# Comparing volume per atom and density in crystals of space group P-62m that contain arsenic

The table below collects the volume per atom and density for 13 crystals of space group P-62m that contain arsenic, computed with PET-OMat-S in UPET. As for the mean atomic mass, that's read straight off the formula rather than computed.

```
crystal,mean atomic mass (u),volume per atom (Å³),density (g/cm³)
Ca3Ag3AsP2,64.5,20.8,5.16
Ba2NaLiAs2,75.7,29.6,4.26
SrAs,81.3,31.5,4.28
Co2NiPtAs2,86.9,13.3,10.82
V3As2Se3,67.4,17.8,6.30
V6As5P,59.3,15.0,6.56
MnRhAs,77.6,15.0,8.61
Mn3Co3AsP2,53.2,11.9,7.41
CaAs,57.5,26.9,3.55
CaAgAs,74.3,21.9,5.64
TiFeAs,59.5,13.9,7.09
Ta6AsP5,109.6,16.1,11.28
CaLiAs,40.6,21.1,3.20
```

Nothing in the table has a volume per atom above that of SrAs, 31.5 Å³, or below that of Mn3Co3AsP2, 11.9 Å³. Most of the time, the crystal with the higher density is the one with the smaller volume per atom. One exception is SrAs against CaLiAs: SrAs has the higher density (4.28 g/cm³ against 3.20 g/cm³), yet its volume per atom is larger, 31.5 Å³ against 21.1 Å³. Even with the larger volume per atom, SrAs comes out denser than CaLiAs. Its atoms are heavier on average (81.3 u against 40.6 u), and with density being mean atomic mass over volume per atom, that is what does it.